Computed outward shift of the neighbours, maximum shift of a host atom and defect formation energy of molybdenum vacancies

This page collects 8 molybdenum vacancies together with their outward shift of the neighbours, maximum shift of a host atom and defect formation energy, which we calculated with rev-vdW-DF2 using Quantum ESPRESSO.

```
crystal,crystal structure,defect,mean outward shift of neighbours (Å),max. shift of a host atom (Å),defect formation energy (eV)
NbMoTe2Se2,P-6m2,"Mo vacancy, cell of 23 atoms",-0.07,0.08,2.66
W2Mo2TeSe7,Pm,"Mo vacancy (next to 5 Se and 1 Te), cell of 23 atoms",-0.07,0.35,4.79
MoTeSe,P6_3mc,"Mo vacancy, cell of 23 atoms",-0.06,0.13,3.59
TaMoSe4,P-6m2,"Mo vacancy, cell of 23 atoms",0.00,0.03,5.02
Mo2Te3S,P3m1,"Mo vacancy (next to 6 Te), cell of 23 atoms",-0.09,0.10,2.71
TiMo3Te6Se2,P3m1,"Mo vacancy (site 3 of 3), cell of 35 atoms",-0.08,0.10,3.19
NbMoTeSe3,P3m1,"Mo vacancy, cell of 23 atoms",0.02,0.08,4.86
TiMoTe2Se2,P-6m2,"Mo vacancy, cell of 23 atoms",0.03,0.05,4.77
```

Crystals with a larger outward shift of the neighbours mostly have a higher defect formation energy as well, although the trend is not strict. The Mo vacancy in TiMoTe2Se2 and the Mo vacancy in TaMoSe4 break the pattern: the Mo vacancy in TiMoTe2Se2 has the larger outward shift of the neighbours of the two (0.03 Å versus 0.00 Å), and still its defect formation energy (4.77 eV) is lower than that of the Mo vacancy in TaMoSe4 (5.02 eV). We consider only neutral defects, with energies taken for atoms exchanged with the pure elements.